Here we have calculated the gap between filled and empty levels and maximum atomic spin moment for 7 point defects in crystals that contain oxygen, using BLYP as the method and SIESTA as the program, and collected the results in a table. For these calculations we started from crystal structures that had been relaxed with HSE06.

| crystal | crystal structure | defect | gap between filled and empty levels (eV) | max. spin moment of an atom (μB) |
|---|---|---|---|---|
| Ni2SiO4 | spinel | Fe-doped, cell of 28 atoms | 0.000 | 3.614 |
| ZrO2 | P2_1/c | 25% Ru | 0.000 | 1.379 |
| MgTi2O5 | Cmcm | V-doped, cell of 48 atoms | 0.679 | 0.883 |
| Ba2LaNbO6 | C2/m | P-doped, cell of 40 atoms | 0.328 | 0.560 |
| Si2N2O | Cmc2_1 | Au-doped, cell of 40 atoms | 0.413 | 0.329 |
| SnO2 | Pbcn | Ag-doped, cell of 24 atoms | 0.073 | 0.307 |
| TaBiO4 | P-1 | Zr-doped, cell of 24 atoms | 0.000 | 0.193 |

If we compare the maximum atomic spin moment with the gap between filled and empty levels, no clear pattern appears in these data.